## Computed band gaps for a set of crystals of three elements

For 10 crystals of three elements, the band gaps were calculated with PBE+D4 in CP2K and are given in the table. Relaxation of the structures was done first, with PBE+D3(BJ). The mean atomic mass is not a calculated result. It follows from the formula.

| crystal | structure | band gap (eV) | mean atomic mass (u) |
|---|---|---|---|
| BiSb3Te6 | Cm | 0.000 | 134.0 |
| Sb2Te2Se | R3m | 0.183 | 115.5 |
| CdSbSe3 | C2/m | 0.444 | 94.2 |
| In3Se2S | Cm | 0.415 | 89.1 |
| Ga2TeSe | P3m1 | 0.155 | 86.5 |
| As4Se3S3 | Cm | 0.751 | 63.3 |
| Ga2PN | P-6m2 | 0.000 | 46.1 |
| AlB5As6 | P-6m2 | 0.415 | 44.2 |
| Al2CO | F-43m | 0.000 | 20.5 |
| AlBN2 | Amm2 | 2.522 | 16.5 |

In this table, mean atomic mass and band gap show no clear relation. Averaged over the 3 crystals that contain aluminium, the band gap is 0.979 eV. For the remaining crystals it is 0.278 eV.